The table lists the calculated electronic permittivity, volume per atom, birefringence and Debye temperature of 15 crystals of three elements. All values were obtained with PBEsol in VASP.

```
crystal   structure  electronic relative permittivity  volume per atom (Å³)  birefringence, extraordinary less ordinary index  elastic Debye temperature (K)
Rb4ICl3       Pm-3m                             2.496                 39.21                                             0.000                          149.9
RbKS         P4/nmm                             3.518                 32.64                                             0.038                          180.6
Ba4S3O        Pm-3m                             4.973                 29.50                                             0.000                          262.5
Rb2PtCl6      Fm-3m                             3.355                 26.82                                             0.000                          155.2
Ba2SrCl6      P-62m                             3.436                 26.68                                            -0.033                          236.0
Na3AgBr4      Pm-3m                             3.803                 24.81                                             0.000                          199.2
Na2BrCl      P4/mmm                             2.751                 23.96                                            -0.006                          253.6
BaTeO4       I4_1/a                             3.635                 16.65                                             0.009                          276.3
Sr2CaO3       P-3m1                             3.895                 15.79                                             0.002                          489.3
SrSb2O6       P-31m                             3.479                 14.56                                            -0.182                          404.0
HfGeO3          R3m                             4.927                 13.81                                            -0.089                          362.7
Al2InF9       P-3m1                             1.984                 13.59                                             0.007                          555.6
TiSi3C4       P-43m                            10.621                 10.98                                             0.000                          843.9
Na2PtH6       Fm-3m                             3.424                 10.53                                             0.000                          296.4
Mg3Zn2O5       R-3m                             3.841                  9.50                                            -0.021                          675.2
```

Across the table, the Debye temperature mostly decreases as the volume per atom increases. Ba4S3O and Na3AgBr4 depart from this tendency. The volume per atom of Ba4S3O is larger (29.50 Å³ against 24.81 Å³), but its Debye temperature is higher (262.5 K against 199.2 K). Of all entries, TiSi3C4 has the highest Debye temperature (843.9 K) and Rb4ICl3 the lowest Debye temperature (149.9 K).